Computed formation energy, mean nearest-neighbour distance and density for crystals of space group P-1

The table lists the calculated formation energy, mean nearest-neighbour distance and density of 8 crystals of space group P-1, obtained with MACE-MPA-0+D3(BJ) in MACE. Mean atomic masses are obtained from the formulas alone and are not results of the calculations.

```
crystal     formation energy (eV/atom)  mean atomic mass (u)  mean nearest-neighbour distance (Å)  density (g/cm³)
ZrTiCl8                         −1.884                  42.3                                2.328            2.586
Mg2BrCl3                        −2.019                  39.1                                2.530            2.780
NaLiY2S4                        −1.977                  42.0                                2.647            3.381
Hf4TiSnS12                      −1.430                  70.3                                2.504            5.474
HgSbS3                          −0.079                  83.7                                2.386            5.517
MnReS4                          −0.617                  61.6                                2.286            5.839
NbBiO4                          −2.280                  61.0                                2.004            7.355
Re3S4Cl                         −0.685                  90.3                                2.380            7.486
```

The crystals with a higher mean atomic mass mostly also have a higher density. Against this tendency, Hf4TiSnS12 has a higher mean atomic mass than NbBiO4 (70.3 u and 61.0 u) and still a lower density (5.474 g/cm³ and 7.355 g/cm³). The lower density of Hf4TiSnS12 relative to NbBiO4, despite heavier atoms, follows from its larger volume per atom: 21.32 Å³ for Hf4TiSnS12 and 13.77 Å³ for NbBiO4. The density ranges from 2.586 g/cm³ for ZrTiCl8 to 7.486 g/cm³ for Re3S4Cl.